I run PET-OMat-S calculations in UPET for 11 films with (100) faces, and the table shows the resulting mean nearest-neighbour distance and surface energy.

\begin{tabular}{lrrrr}
\hline
crystal & crystal structure & film & mean nearest-neighbour distance (Å) & surface energy (J/m²) \\
\hline
TiO2(100) & rutile & 11.5 Å & 1.89 & 0.648 \\
NiPdSi2(100) & Pmn2\_1 & 3.4 Å & 2.25 & 1.245 \\
Bi2SO2(100) & Pnnm & 5.7 Å & 2.32 & 0.441 \\
Ir2RuSi6(100) & I4/mmm & 3.9 Å & 2.39 & 1.186 \\
LiZrSiP(100) & P4/nmm & 3.5 Å & 2.41 & 1.371 \\
FeCo2Ni3(100) & C2/m & 8.0 Å & 2.45 & 2.044 \\
CoPd(100) & C2/m & 4.4 Å & 2.47 & 1.538 \\
GaIn2As3(100) & I-4m2 & 8.4 Å & 2.58 & 0.457 \\
Mg4ZnPd(100) & C2/m & 10.1 Å & 2.76 & 0.658 \\
HfTi(100) & C2 & 14.4 Å & 2.86 & 1.825 \\
Y2Pd2Pb(100) & P4/mbm & 11.6 Å & 2.91 & 0.982 \\
\hline
\end{tabular}

The surface energy ranges from 0.441 J/m² for Bi2SO2(100) up to 2.044 J/m² for FeCo2Ni3(100). In this table, the mean nearest-neighbour distance does not follow the surface energy in any clear way. TiO2(100) has a mean nearest-neighbour distance of 1.89 Å and Mg4ZnPd(100) one of 2.76 Å, although their surface energy is almost the same (0.648 J/m² and 0.658 J/m²).